# Calculated ionisation energy and electron affinity for films with (100) faces

The table lists the ionisation energy and electron affinity of 12 films with (100) faces, calculated with HSE06@PBE in GPAW. The crystal structures had been relaxed with r2SCAN before these calculations.

```
crystal        crystal structure    film  ionisation energy (eV)  electron affinity (eV)
CsCSN(100)                  Pnma   8.2 Å                    6.17                    1.13
K5Br2Cl3(100)               C2/m   6.6 Å                    6.31                    1.88
SrCl2(100)                  Pnnm  13.2 Å                    8.48                    2.13
NaNO2(100)                  Imm2   3.5 Å                    7.06                    2.24
ZrO2(100)                 Pca2_1  10.5 Å                    8.50                    3.07
Pb2SeS(100)               P4/nmm   8.5 Å                    4.93                    3.23
Al2B3As5(100)                 C2  16.5 Å                    4.92                    3.45
AlIn2Sb3(100)              I-4m2   4.6 Å                    5.16                    3.54
AlGa2As3(100)               Imm2  10.0 Å                    5.45                    4.04
BaZrS3(100)                 Pnma  10.6 Å                    6.35                    4.22
Ga5As3P2(100)               Imm2   5.9 Å                    5.57                    4.64
CsAuBr3(100)              I4/mmm   3.8 Å                    6.47                    4.83
```

ZrO2(100) has the highest ionisation energy in the table, 8.50 eV, and Al2B3As5(100) has the lowest, 4.92 eV. Comparing the electron affinity with the ionisation energy across the table reveals no clear pattern. The 3 crystals that contain aluminium have a mean ionisation energy of 5.18 eV, while the others have one of 6.65 eV.